Each row is one of 10 crystals that contain sulfur, with its calculated minimum optical phonon frequency and mean nearest-neighbour distance. The method was LDA, and the program was SIESTA 5.4.2.

```json
[
  {"crystal": "SnS2", "structure": "CdI2 type", "min. optical phonon at Γ (cm⁻¹)": 206, "mean nearest-neighbour distance (Å)": 2.59},
  {"crystal": "MgPbS2", "structure": "R-3m", "min. optical phonon at Γ (cm⁻¹)": 95, "mean nearest-neighbour distance (Å)": 2.70},
  {"crystal": "Sb2S3", "structure": "R-3m", "min. optical phonon at Γ (cm⁻¹)": 64, "mean nearest-neighbour distance (Å)": 2.72},
  {"crystal": "Sn3Se5S", "structure": "P31m", "min. optical phonon at Γ (cm⁻¹)": 47, "mean nearest-neighbour distance (Å)": 2.67},
  {"crystal": "TiSnS4", "structure": "P-3m1", "min. optical phonon at Γ (cm⁻¹)": 34, "mean nearest-neighbour distance (Å)": 2.48},
  {"crystal": "MgScS2I", "structure": "I-4m2", "min. optical phonon at Γ (cm⁻¹)": 33, "mean nearest-neighbour distance (Å)": 2.53},
  {"crystal": "Cd5Se4S", "structure": "R3m", "min. optical phonon at Γ (cm⁻¹)": 22, "mean nearest-neighbour distance (Å)": 2.58},
  {"crystal": "HfSnSO", "structure": "P3m1", "min. optical phonon at Γ (cm⁻¹)": -39, "mean nearest-neighbour distance (Å)": 2.46},
  {"crystal": "HfPtS4", "structure": "P2/m", "min. optical phonon at Γ (cm⁻¹)": -98, "mean nearest-neighbour distance (Å)": 2.43},
  {"crystal": "TiSn2S6", "structure": "C2/m", "min. optical phonon at Γ (cm⁻¹)": -108, "mean nearest-neighbour distance (Å)": 2.49}
]
```

No crystal in the table exceeds Sb2S3 in mean nearest-neighbour distance, at 2.72 Å. None falls below HfPtS4, at 2.43 Å. Mean nearest-neighbour distance and minimum optical phonon frequency go together, as a rule. A larger mean nearest-neighbour distance mostly comes with a higher minimum optical phonon frequency. Compare Sb2S3 with SnS2. The mean nearest-neighbour distance is 2.72 Å for Sb2S3 and 2.59 Å for SnS2. The minimum optical phonon frequency is 64 cm⁻¹ and 206 cm⁻¹. So Sb2S3 has the larger mean nearest-neighbour distance and yet the lower minimum optical phonon frequency. Cd5Se4S and TiSnS4 likewise go against the tendency. With 2.58 Å, Cd5Se4S has the larger mean nearest-neighbour distance of the two. TiSnS4 has 2.48 Å. Yet the minimum optical phonon frequency of Cd5Se4S, 22 cm⁻¹, is lower than that of TiSnS4, 34 cm⁻¹. TiSnS4 and TiSn2S6 have nearly the same mean nearest-neighbour distance, 2.48 Å and 2.49 Å. Their minimum optical phonon frequency differs clearly, 34 cm⁻¹ against −108 cm⁻¹. Where the table gives a negative frequency, that mode is imaginary. So the structure is not stable in the form shown.